Films that contain oxygen and their mean nearest-neighbour distance and surface energy

The following table holds calculated mean nearest-neighbour distance and surface energy for 10 films that contain oxygen. MACE was used with MACE-MPA-0 for all of them.

```json
[
  {"crystal": "SiGeO4(100)", "crystal structure": "P-42_1m", "film": "4.4 Å", "mean nearest-neighbour distance (Å)": 1.6790, "surface energy (J/m²)": 0.3},
  {"crystal": "KNa2AuO2(001)", "crystal structure": "Pnnm", "film": "7.9 Å", "mean nearest-neighbour distance (Å)": 2.1957, "surface energy (J/m²)": 0.5},
  {"crystal": "Sr4As2O(100)", "crystal structure": "I4/mmm", "film": "7.3 Å", "mean nearest-neighbour distance (Å)": 2.7506, "surface energy (J/m²)": 0.6},
  {"crystal": "ZnSiO3(001)", "crystal structure": "C2/m", "film": "16.6 Å", "mean nearest-neighbour distance (Å)": 1.7820, "surface energy (J/m²)": 0.7},
  {"crystal": "LaTaO4(010)", "crystal structure": "Cmc2_1", "film": "22.0 Å", "mean nearest-neighbour distance (Å)": 2.0368, "surface energy (J/m²)": 0.7},
  {"crystal": "MgZnO2(100)", "crystal structure": "C2/m", "film": "12.9 Å", "mean nearest-neighbour distance (Å)": 2.1296, "surface energy (J/m²)": 0.7},
  {"crystal": "Li3AlGa2O6(010)", "crystal structure": "Cm", "film": "4.6 Å", "mean nearest-neighbour distance (Å)": 1.7891, "surface energy (J/m²)": 0.8},
  {"crystal": "ZnO(110)", "crystal structure": "P4_2/mnm", "film": "13.7 Å", "mean nearest-neighbour distance (Å)": 1.9487, "surface energy (J/m²)": 0.9},
  {"crystal": "HfO2(001)", "crystal structure": "I4_1/amd", "film": "5.3 Å", "mean nearest-neighbour distance (Å)": 2.0749, "surface energy (J/m²)": 1.2},
  {"crystal": "LiAlO2(11-20)", "crystal structure": "R-3m", "film": "12.7 Å", "mean nearest-neighbour distance (Å)": 1.9203, "surface energy (J/m²)": 1.9}
]
```

No crystal in the table has a surface energy above that of LiAlO2(11-20), which is 1.9 J/m². No crystal has one below that of SiGeO4(100), which is 0.3 J/m². The surface energy does not tell us much about the mean nearest-neighbour distance here.